# Calculated maximum gap near the Fermi level and change in volume per atom of gold-doped crystals

Calculations with PBE, run in VASP, provide the maximum gap near the Fermi level and change in volume per atom of the 10 gold-doped crystals below.

```
crystal     crystal structure                                                                defect  max. gap near the Fermi level (eV)  change in volume (%)
Cr2CdS4                spinel                                            Au-doped, cell of 28 atoms                                0.20                  -1.5
Mg2ZnS3                  Immm                                            Au-doped, cell of 30 atoms                                0.51                   2.2
CdS                  wurtzite  Au-doped, −0.8% biaxial strain in the (0001) plane, cell of 36 atoms                                0.70                  -0.2
ZnTe              zinc blende                                            Au-doped, cell of 32 atoms                                0.85                   0.2
MgZnCd2Te4                I-4                                            Au-doped, cell of 32 atoms                                0.87                  -1.0
TiPtSi           half-Heusler                                            Au-doped, cell of 24 atoms                                0.90                   0.8
MgZnGe2O6                  R3                                            Au-doped, cell of 40 atoms                                0.93                   2.3
MgO                     Pm-3n                                            Au-doped, cell of 24 atoms                                1.76                   2.4
MgF2                   rutile   Au-doped, +1.5% biaxial strain in the (001) plane, cell of 24 atoms                                2.35                   3.8
BeBr2                  P3_121                                            Au-doped, cell of 27 atoms                                3.09                   3.2
```

At 3.09 eV, the maximum gap near the Fermi level of Au-doped BeBr2 is the largest in the table. The smallest maximum gap near the Fermi level belongs to Au-doped Cr2CdS4, with 0.20 eV. As a rule, the change in volume per atom is larger where the maximum gap near the Fermi level is larger, with some exceptions.

Compared with Au-doped Mg2ZnS3, Au-doped MgZnCd2Te4 has a larger maximum gap near the Fermi level (0.87 eV against 0.51 eV) and still a change in volume per atom that is smaller (-1.0 % against 2.2 %). The mean maximum gap near the Fermi level is 0.47 eV for the 3 crystals that contain sulfur and 1.54 eV for all other entries.